### Crystals of space group P4/mmm that contain oxygen: band gap, formation energy and mean nearest-neighbour distance

The following values of band gap, formation energy and mean nearest-neighbour distance were calculated for 6 crystals of space group P4/mmm that contain oxygen with LDA, using Quantum ESPRESSO. The column of mean atomic mass follows from composition alone. Measured band gaps are usually larger than those obtained with LDA.

| crystal | mean atomic mass (u) | band gap (eV) | formation energy (eV/atom) | mean nearest-neighbour distance (Å) |
|---|---|---|---|---|
| CaZrSeO2 | 48.5 | 1.83 | -2.72 | 2.328 |
| BaZr2PbO6 | 62.3 | 3.41 | -3.21 | 2.232 |
| Ba4SrSn5O15 | 58.8 | 1.09 | -2.55 | 2.201 |
| Ca2TaBiO6 | 56.6 | 0.00 | -2.45 | 2.190 |
| Ca2Ti2O5 | 28.4 | 0.00 | -3.29 | 2.060 |
| La2AlRuO6 | 50.2 | 0.00 | -3.05 | 2.030 |

CaZrSeO2 shows the largest mean nearest-neighbour distance, 2.328 Å, while La2AlRuO6 shows the smallest mean nearest-neighbour distance, 2.030 Å. As a rule, though with exceptions, the crystals with a larger mean nearest-neighbour distance also have a larger band gap. The tendency does not hold for CaZrSeO2 and BaZr2PbO6. The mean nearest-neighbour distance of CaZrSeO2 is larger, 2.328 Å against 2.232 Å, but its band gap, 1.83 eV, is smaller than that of BaZr2PbO6, 3.41 eV.